**Band gaps of crystals that contain hafnium**

This table holds band gaps for 11 crystals that contain hafnium. The calculations used revPBE as implemented in ABINIT. The structures were relaxed beforehand with PBE. The mean atomic mass was not computed. It is taken from each formula.

| crystal | structure | mean atomic mass (u) | band gap (eV) |
|---|---|---|---|
| HfMn | WC type | 116.71 | 0.0 |
| HfTiH2 | Pm | 57.09 | 0.0 |
| HfAl | WC type | 102.74 | 0.0 |
| ZrHf2Ti3H6 | Pm | 49.82 | 0.0 |
| HfSnO4 | P-4m2 | 60.20 | 1.9 |
| Ba4ZrHfSn2O12 | I4/mmm | 62.42 | 2.0 |
| ZrHfTi2O8 | P-1 | 41.12 | 2.2 |
| HfPbO3 | cubic perovskite | 86.74 | 2.5 |
| HfTiPb2O6 | R3m | 73.68 | 2.7 |
| HfO2 | Pnma | 70.16 | 3.5 |
| HfSiO4 | I4_1/a | 45.10 | 4.9 |

In this set, the mean atomic mass does not follow the band gap in any clear way. Of the crystals, 7 contain oxygen. Their mean band gap is 2.8 eV, against 0.0 eV for the others. With revPBE, band gaps usually come out smaller than measured.